**Computed mean nearest-neighbour distances across crystals of space group Pmm2 that contain carbon**

For 11 crystals of space group Pmm2 that contain carbon we calculated the mean nearest-neighbour distances with PBEsol in VASP 6.6.1, and the results are in the table below. The mean atomic mass is not a calculated result. It follows directly from the formula.

```
crystal     mean atomic mass (u)  mean nearest-neighbour distance (Å)
NbCrW2C4                    70.1                                 2.13
TaNb3C4                     63.5                                 2.21
Ge2SnPb3C2                 113.7                                 2.40
MgSnSeC                     58.5                                 2.27
SiGe2C                      46.3                                 2.16
TaVCN                       64.5                                 2.13
TaMoSnC                    101.9                                 2.20
Si3Ge3SnC                   54.1                                 2.18
Si3Ge3PbC                   65.2                                 2.18
Nb4CN3                      53.2                                 2.21
Si11C                       26.7                                 2.20
```

There is no clear pattern linking the mean atomic mass to the mean nearest-neighbour distance in this table. For TaNb3C4 and TaMoSnC the mean nearest-neighbour distance is nearly the same (2.21 Å vs. 2.20 Å), but the mean atomic mass differs noticeably (63.5 u vs. 101.9 u).

Calculations like these don't tell us whether all of these crystals can actually be made, and some of them exist only on paper.